Computed distance to the site's neighbours, substitution energy and maximum gap near the Fermi level, point defects in crystals that contain tin

For each of 8 point defects in crystals that contain tin, the distance to the site's neighbours, substitution energy and maximum gap near the Fermi level were calculated with r2SCAN using the unnamed code and are given in the table below.

```
crystal	crystal structure	defect	mean distance to neighbours (Å)	substitution energy (eV)	max. gap near the Fermi level (eV)
Cu2ZnSnSe4	I-42m	Zr-doped, cell of 40 atoms	2.561	-2.39	0.257
Ga4SnSb2Te	I-42m	Se-doped, cell of 32 atoms	2.622	-0.24	0.289
Cu2ZnSnS4	I-4	O-doped, cell of 32 atoms	2.300	-0.50	0.409
Si9Sn	R3m	As-doped, cell of 40 atoms	2.426	-0.23	0.488
SnPb5Te4S2	Pm	Sb-doped, cell of 24 atoms	3.136	1.67	0.560
CdSnO3	Pnma	Ge-doped, cell of 40 atoms	1.943	0.59	1.581
Ca2SnO4	Pbam	C-doped, cell of 56 atoms	2.104	8.76	1.662
MgSnO3	R-3	Sb-doped, cell of 40 atoms	2.271	7.03	1.776
```

As a rule, the substitution energy is higher for the crystals whose maximum gap near the Fermi level is larger. Compare O-doped Cu2ZnSnS4 and Se-doped Ga4SnSb2Te. The maximum gap near the Fermi level is 0.409 eV for O-doped Cu2ZnSnS4 and 0.289 eV for Se-doped Ga4SnSb2Te, and the substitution energy is -0.50 eV for O-doped Cu2ZnSnS4 and -0.24 eV for Se-doped Ga4SnSb2Te. The crystal with the larger maximum gap near the Fermi level thus has the lower substitution energy, against the tendency. The maximum gap near the Fermi level ranges from 0.257 eV for Zr-doped Cu2ZnSnSe4 to 1.776 eV for Sb-doped MgSnO3.